For 10 crystals of space group Pm that contain sulfur, the table reports density and volume per atom as obtained from calculations with r2SCAN+D3(BJ)-ATM. These calculations were carried out in the unnamed plane-wave code. Mean atomic masses are fixed by the composition. They do not depend on the calculations.

| crystal | mean atomic mass (u) | density (g/cm³) | volume per atom (Å³) |
|---|---|---|---|
| Sn4Se7S | 88.3 | 5.602 | 26.178 |
| As2SeSBrCl | 62.7 | 4.280 | 24.328 |
| Ga4Se3S | 68.5 | 4.738 | 24.004 |
| TiSnSe2S2 | 64.8 | 4.631 | 23.225 |
| ZrHfSn2S8 | 63.6 | 4.564 | 23.151 |
| ZrTiSe3S3 | 59.0 | 4.591 | 21.346 |
| ZrTiS6 | 41.4 | 3.468 | 19.836 |
| WSeS | 98.3 | 8.366 | 19.508 |
| Zr4S5O3 | 47.8 | 4.283 | 18.520 |
| ReMoS4 | 68.4 | 6.321 | 17.968 |

Crystals with a higher mean atomic mass tend to have a higher density. A counterexample is found in Sn4Se7S and ReMoS4. With 88.3 u against 68.4 u, Sn4Se7S has the higher mean atomic mass. With 5.602 g/cm³ against 6.321 g/cm³, its density is still lower than that of ReMoS4. Density equals mean atomic mass divided by volume per atom. For Sn4Se7S the volume per atom is 26.178 Å³, compared with 17.968 Å³ for ReMoS4. This larger volume outweighs the heavier atoms of Sn4Se7S. Sn4Se7S is therefore the less dense crystal. At 8.366 g/cm³, the density of WSeS is the highest in the set. At 3.468 g/cm³, that of ZrTiS6 is the lowest.